Below are the formation energy and band gap of 12 crystals that contain oxygen. They were calculated with PBE. The program was Quantum ESPRESSO 7.5. Unlike the other columns, the mean atomic mass does not come from the calculations. It is read off the formula.

| crystal | mean atomic mass (u) | formation energy (eV/atom) | band gap (eV) |
|---|---|---|---|
| TiNbW2O8 (Cmm2) | 53.04 | −2.29 | 0.0 |
| Mn2AsPO8 (Amm2) | 28.65 | −1.63 | 0.0 |
| NbVW2O8 (Cmm2) | 53.29 | −2.17 | 0.0 |
| ZnCuO2 (F-43m) | 40.23 | −0.87 | 0.0 |
| TiMnO4 (Cmmm) | 27.80 | −2.34 | 0.0 |
| Hf2AsClO2 (P2_1) | 83.23 | −2.25 | 1.2 |
| LuYO3 (I4/mcm) | 62.37 | −3.27 | 2.6 |
| MgSc4HfIn2O12 (C2) | 40.21 | −2.80 | 2.7 |
| Sr2HfSnO6 (P4/m) | 56.84 | −2.79 | 3.3 |
| LaYSc2O6 (Pm) | 41.37 | −3.41 | 3.3 |
| LaYNb2O8 (C2) | 45.13 | −3.14 | 3.8 |
| SiO2 (P2_1) | 20.03 | −2.77 | 5.5 |

Where the band gap is larger, the formation energy is usually lower. SiO2 and LuYO3 form an exception. SiO2 has the larger band gap of the two, with 5.5 eV against 2.6 eV. Its formation energy, however, is higher, with −2.77 eV/atom against −3.27 eV/atom.

Likewise, Hf2AsClO2 has a larger band gap than TiMnO4, with 1.2 eV against 0.0 eV. Despite this, the formation energy of Hf2AsClO2 is higher than that of TiMnO4, with −2.25 eV/atom against −2.34 eV/atom. The formation energy ranges from −3.41 eV/atom for LaYSc2O6 to −0.87 eV/atom for ZnCuO2. Consider the 3 crystals that contain yttrium. Their formation energy has a mean of −3.27 eV/atom. The other crystals have a mean formation energy of −2.21 eV/atom.